## The band gaps of crystals that contain lithium

For this comparison I took 9 crystals that contain lithium and calculated their band gaps with PBE, using PySCF. The atomic positions and cells had been relaxed with PBEsol before I ran these calculations. The mean atomic mass in the table follows from the formula alone, not from any calculation.

```
crystal,band gap (eV),mean atomic mass (u)
LiTbSn (half-Heusler),0.0,94.9
LiTbSi (half-Heusler),0.0,64.7
KLiSe2 (P6_3/mmc),0.2,51.0
LiBr (rock salt),5.1,43.4
LiNbO3 (R3c),3.4,29.6
LiS (P6_3/mmc),1.0,19.5
Li2CN2 (I4/mmm),3.9,10.8
Na3LiH4 (Pm-3m),3.7,10.0
NaLiH2 (P4/mmm),3.9,8.0
```

I see a general tendency for the mean atomic mass to be lower when the band gap is larger. It is a tendency, not a law. The rule does not hold for LiBr compared with Na3LiH4. Its band gap is larger (5.1 eV versus 3.7 eV), but its mean atomic mass is higher (43.4 u versus 10.0 u).

Measured band gaps are usually larger than those calculated with PBE.